In a series of VASP 6.6.1 calculations with PBEsol, the density, band gap and lattice parameter a were determined for 6 crystals of space group Fdd2 that contain selenium, and the table summarizes the outcome.

| crystal | density (g/cm³) | band gap (eV) | a (Å) |
|---|---|---|---|
| Ta2Te2Se9 | 6.38 | 0.352 | 9.1869 |
| Au2Se3 | 9.23 | 0.000 | 11.6707 |
| Sb2Se5 | 5.07 | 1.003 | 10.3088 |
| P2Se5 | 3.85 | 0.457 | 10.1268 |
| Cs2Se | 4.15 | 1.905 | 10.5595 |
| As2Se5 | 4.40 | 1.384 | 10.1857 |

The band gap and the density broadly move in opposite directions, so that crystals whose band gap is larger usually have a lower density. One pair that departs from this trend is As2Se5 and P2Se5. Although the band gap of As2Se5 is larger (1.384 eV compared with 0.457 eV), its density of 4.40 g/cm³ is higher than the 3.85 g/cm³ found for P2Se5.